**Computed mean nearest-neighbour distance and surface energy across films with (11-20) faces that contain oxygen**

The table lists the mean nearest-neighbour distance and surface energy of 13 films with (11-20) faces that contain oxygen, calculated with MACE-MPA-0 in MACE.

| crystal | crystal structure | film | mean nearest-neighbour distance (Å) | surface energy (J/m²) |
|---|---|---|---|---|
| AlInO3(11-20) | R3m | 4.9 Å | 1.883 | 1.227 |
| TiAlBi2O6(11-20) | R-3 | 5.5 Å | 1.911 | 0.325 |
| CoPtO2(11-20) | R-3m | 4.3 Å | 1.911 | 1.016 |
| ScZnInO4(11-20) | R3m | 8.5 Å | 2.020 | 1.004 |
| BaRu2O6(11-20) | P-31m | 5.3 Å | 1.926 | 0.489 |
| AlCuO2(11-20) | P6_3/mmc | 5.8 Å | 1.824 | 1.166 |
| ZnCdO2(11-20) | P3m1 | 10.1 Å | 2.019 | 0.579 |
| In2CO(11-20) | R3m | 5.5 Å | 2.130 | 0.906 |
| ZrHfCO(11-20) | R3m | 9.7 Å | 2.195 | 2.103 |
| La2O3(11-20) | P-3m1 | 9.8 Å | 2.340 | 1.014 |
| ScInCu2O4(11-20) | P-3m1 | 5.0 Å | 1.897 | 0.980 |
| Mg3ZnO4(11-20) | P3m1 | 8.2 Å | 1.950 | 1.248 |
| LaLuO3(11-20) | P3m1 | 7.5 Å | 2.192 | 1.000 |

The highest surface energy in the table belongs to ZrHfCO(11-20), at 2.103 J/m², and the lowest surface energy to TiAlBi2O6(11-20), at 0.325 J/m². The data give no clear sign that the surface energy depends on the mean nearest-neighbour distance.